Effective hole mass, effective electron mass and minimum direct gap of crystals of three elements

These 6 crystals of three elements are listed with their effective hole mass, effective electron mass and minimum direct gap, which we calculated with r2SCAN+rVV10 in the unnamed plane-wave code. The atoms sit where a prior PBEsol relaxation put them. The mean atomic mass is not a calculated result. It follows directly from the formula.

| crystal | structure | mean atomic mass (u) | hole mass (mₑ) | electron mass (mₑ) | minimum direct gap (eV) |
|---|---|---|---|---|---|
| AlIn6As7 | I-4m2 | 89 | 0.073 | 0.03 | 0.392 |
| Si3Ge6Sn | Cm | 64 | 0.111 | 0.19 | 0.703 |
| Mg6SnO7 | R-3m | 27 | 1.114 | 0.65 | 0.998 |
| Sc2Pb2Te5 | Cm | 127 | 0.272 | 0.70 | 1.193 |
| CdPbTe2 | Cm | 144 | 0.557 | 0.86 | 1.415 |
| Mg4ZnO5 | C2/m | 24 | 1.244 | 0.35 | 4.684 |

Looking at minimum direct gap, the range runs from 0.392 eV for AlIn6As7 up to 4.684 eV for Mg4ZnO5. Crystals with a larger minimum direct gap tend to have a larger effective hole mass as well, though not in every case. Take Sc2Pb2Te5 and Mg6SnO7: the minimum direct gap is larger for Sc2Pb2Te5 (1.193 eV against 0.998 eV), but the effective hole mass is smaller (0.272 mₑ against 1.114 mₑ).